Point defects in crystals that contain gallium: calculated outward shift of the neighbours and maximum shift of a host atom

The table lists the outward shift of the neighbours and maximum shift of a host atom of 14 point defects in crystals that contain gallium, which we calculate with SevenNet-0+D3(BJ) in SevenNet 0.13.0.

| crystal | crystal structure | defect | mean outward shift of neighbours (Å) | max. shift of a host atom (Å) |
|---|---|---|---|---|
| Ga3InSe3S | P3m1 | Ga vacancy (site 1 of 3), cell of 31 atoms | -0.58 | 1.077 |
| Ga3In2P3S3 | Pmm2 | Ga vacancy (next to 4 P), cell of 32 atoms | -0.31 | 0.347 |
| GaAlP2 | Pm | Ga vacancy (site 3 of 3), cell of 23 atoms | -0.30 | 0.361 |
| Mg3AlGaO6 | R3m | O vacancy (site 3 of 6), cell of 43 atoms | -0.09 | 0.102 |
| BaGaGeH | Cm | H vacancy, +4.5% biaxial strain in the (11-20) plane, cell of 31 atoms | -0.06 | 0.085 |
| AlGaO3 | R3c | Al-on-Ga antisite, cell of 40 atoms | -0.05 | 0.069 |
| Ga4Se3S | P3m1 | Ga-on-S antisite, −2.4% biaxial strain in the (0001) plane, cell of 32 atoms | 0.01 | 0.074 |
| Sc2AlGaN4 | I-4 | Ga-on-Al antisite, cell of 32 atoms | 0.06 | 0.059 |
| Sc3GaO6 | R-3 | Sc-on-Ga antisite, cell of 40 atoms | 0.07 | 0.076 |
| GaSe | R3m | Se-on-Ga antisite (site 2 of 2), cell of 28 atoms | 0.12 | 0.152 |
| Ga2In2SeS3 | P3m1 | Se-on-Ga antisite (site 2 of 2), cell of 32 atoms | 0.16 | 0.289 |
| Al2GaInN4 | P-42m | Ga vacancy, cell of 31 atoms | 0.16 | 0.200 |
| Al2GaBN4 | Aem2 | Ga vacancy, cell of 31 atoms | 0.20 | 0.364 |
| GaIn2N3 | P3m1 | Ga vacancy (site 2 of 2), cell of 35 atoms | 0.44 | 0.549 |

The Ga vacancy in Ga3InSe3S has the largest maximum shift of a host atom in the table, 1.077 Å, and the Ga-on-Al antisite in Sc2AlGaN4 has the smallest maximum shift of a host atom, 0.059 Å. No clear tendency connects outward shift of the neighbours and maximum shift of a host atom in the table. We split the table into the 5 crystals that contain indium and the others. The mean maximum shift of a host atom is 0.492 Å for the first group and 0.149 Å for the second.